Calculated effective electron mass and minimum direct gap of crystals that contain scandium

Calculated with LDA in CP2K 2026.2, the effective electron mass and minimum direct gap of 10 crystals that contain scandium are collected in the table below. Structures used here come from an earlier relaxation with r2SCAN. Unlike the other columns, the mean atomic mass comes from the formula rather than from the calculations.

| crystal | structure | electron mass (mₑ) | minimum direct gap (eV) | mean atomic mass (u) |
|---|---|---|---|---|
| Sc3Al3Ga2N8 | Cm | 0.69 | 1.50 | 29.21 |
| Sc5GaN6 | P-6m2 | 0.52 | 1.49 | 31.55 |
| YScInN3 | Cm | 0.35 | 1.21 | 48.45 |
| ScGaIn2N4 | C2/m | 0.13 | 1.19 | 50.04 |
| Sc4InN5 | Immm | 0.30 | 0.72 | 36.47 |
| Y6ScInN8 | C2/m | 0.26 | 0.63 | 50.33 |
| YSc2InN4 | I4/mmm | 0.30 | 0.59 | 43.71 |
| ScAlN2 | Cm | 0.22 | 0.53 | 24.99 |
| ScIn2BN4 | C2/m | 0.14 | 0.43 | 42.68 |
| YScAl2N4 | P4/mmm | 0.26 | 0.32 | 30.48 |

Of all entries, Sc3Al3Ga2N8 shows the largest minimum direct gap and YScAl2N4 the smallest, with 1.50 eV and 0.32 eV respectively. The effective electron mass and the minimum direct gap tend to rise together: crystals with a larger effective electron mass mostly show a larger minimum direct gap. With an effective electron mass of 0.26 mₑ, YScAl2N4 exceeds ScGaIn2N4 (0.13 mₑ) in this respect, yet the minimum direct gap of YScAl2N4, 0.32 eV, is smaller than that of ScGaIn2N4, 1.19 eV. On average, the minimum direct gap is 1.39 eV for the 3 crystals that contain gallium and 0.63 eV for the rest.